### Defect formation energy and maximum atomic spin moment calculated for point defects in crystals that contain nickel

For 16 point defects in crystals that contain nickel, the defect formation energy and maximum atomic spin moment were calculated with PBEsol, using VASP. The results are given in the table below.

```
crystal	crystal structure	defect	defect formation energy (eV)	max. spin moment of an atom (μB)
Ti2CoNiO6	R3	Co-on-Ti antisite (site 1 of 2), cell of 40 atoms	6.116	2.61
MnNi3	Cu3Au type	C interstitial, cell of 33 atoms	0.276	3.15
HfCoNiSi2	I-4m2	Ni vacancy, cell of 24 atoms	1.168	0.00
VNiSi	half-Heusler	Ni interstitial, cell of 25 atoms	-0.265	0.75
NiPd	C2/m	Pd-on-Ni antisite (next to 7 Ni and 5 Pd), cell of 24 atoms	-0.001	0.81
FeNi3B4	Pm	O interstitial, cell of 33 atoms	2.201	0.38
Mg2Co3Ni3C2	P-4m2	Co-on-Mg antisite (next to 4 Co and 8 Ni), cell of 40 atoms	1.990	2.05
Mn2Ni5Pt	P4/mmm	Ni vacancy (next to 4 Mn and 8 Ni), cell of 31 atoms	2.071	3.27
CoNiCu	I4mm	Ni-on-Co antisite, cell of 27 atoms	-0.101	1.61
Ni3Sn	P6_3/mmc	Sn vacancy, cell of 23 atoms	3.609	0.04
FeNi6Pt	P4/mmm	Fe vacancy, cell of 31 atoms	1.994	2.79
CoNi9Pd2	P4/mmm	Pd vacancy, cell of 47 atoms	1.737	1.81
CeNiAs	P6_3/mmc	Ce vacancy, cell of 23 atoms	3.632	0.47
MnCo4Ni3	P-4m2	Ni-on-Mn antisite, cell of 32 atoms	0.005	2.79
CoNiSi4	R-3m	Co-on-Si antisite (4-fold site), cell of 24 atoms	1.328	1.20
CeGaNi2As	I4mm	Ce vacancy, cell of 24 atoms	4.142	0.27
```

No consistent pattern links the maximum atomic spin moment to the defect formation energy here.